**Data on crystals of the Cu3Au type that contain cadmium: lattice parameter a, density and formation energy**

Calculated with PET-MAD-S 1.6 in UPET, the lattice parameter a, density and formation energy of 6 crystals of the Cu3Au type that contain cadmium are set out below.

| crystal | a (Å) | density (g/cm³) | formation energy (eV/atom) |
|---|---|---|---|
| NaCd3 | 4.496 | 6.582 | -0.0664 |
| MgCd3 | 4.389 | 7.101 | -0.0596 |
| ZrCd3 | 4.383 | 8.448 | -0.1447 |
| Cd3Pd | 4.209 | 9.880 | -0.2386 |
| CdAu3 | 4.175 | 16.052 | -0.1437 |
| CdPt3 | 4.009 | 17.981 | -0.2434 |

The formation energy ranges from -0.2434 eV/atom for CdPt3 to -0.0596 eV/atom for MgCd3. On the whole, a higher formation energy goes with a lower density. The tendency does not hold for MgCd3 and NaCd3. Here the crystal with the higher formation energy, MgCd3 (-0.0596 eV/atom against -0.0664 eV/atom), has the higher density (7.101 g/cm³ against 6.582 g/cm³). ZrCd3 and CdAu3 have nearly the same formation energy (-0.1447 eV/atom and -0.1437 eV/atom) but clearly different densities (8.448 g/cm³ and 16.052 g/cm³).